Computed elastic constant C13 and Poisson's ratio of selected crystals that contain arsenic

The following values of the elastic constant C13 and Poisson's ratio refer to 16 crystals that contain arsenic and were obtained from SevenNet-l3i5 calculations performed with SevenNet 0.13.0.

| crystal | structure | C13 (GPa) | Poisson's ratio |
|---|---|---|---|
| AlGa3In2As6 | P3m1 | 34 | 0.289 |
| Ni5SiAs | P4/mmm | 154 | 0.351 |
| Au3AsSe3 | R3c | 21 | 0.336 |
| Mn2AgPdAs2 | P-4m2 | 59 | 0.437 |
| AlInBiAs | R3m | 29 | 0.340 |
| CdSiAs2 | I-42d | 49 | 0.345 |
| GaInAsN | P3m1 | 37 | 0.336 |
| GaBSbAs | R3m | 47 | 0.314 |
| BaTaAsO2 | P4/mmm | 36 | 0.286 |
| ZnSnAs2 | I-42d | 40 | 0.340 |
| ScAlAs2 | P4/mmm | 60 | 0.340 |
| GaIn3Sb2As2 | R3m | 27 | 0.318 |
| Sc3AgAs2Se2 | P-4m2 | 40 | 0.412 |
| Ga2SbAs | P3m1 | 27 | 0.285 |
| WAs2 | I4/mcm | 108 | 0.351 |
| Ga7As5N2 | R3m | 38 | 0.341 |

With 154 GPa, Ni5SiAs shows the highest elastic constant C13 of the set, while Au3AsSe3, with 21 GPa, shows the lowest. For most pairs of crystals in the table, the one with the higher elastic constant C13 also has the higher Poisson's ratio.

GaBSbAs and AlInBiAs illustrate that the relation is not strict: GaBSbAs has the higher elastic constant C13 of the two (47 GPa against 29 GPa), yet the lower Poisson's ratio (0.314 against 0.340). BaTaAsO2 and Au3AsSe3 likewise depart from the tendency: BaTaAsO2 has the higher elastic constant C13 (36 GPa against 21 GPa), but its Poisson's ratio of 0.286 is lower than that of Au3AsSe3, which is 0.336. For Mn2AgPdAs2 and ScAlAs2 the elastic constant C13 is nearly identical (59 GPa and 60 GPa), while the Poisson's ratio differs noticeably (0.437 and 0.340).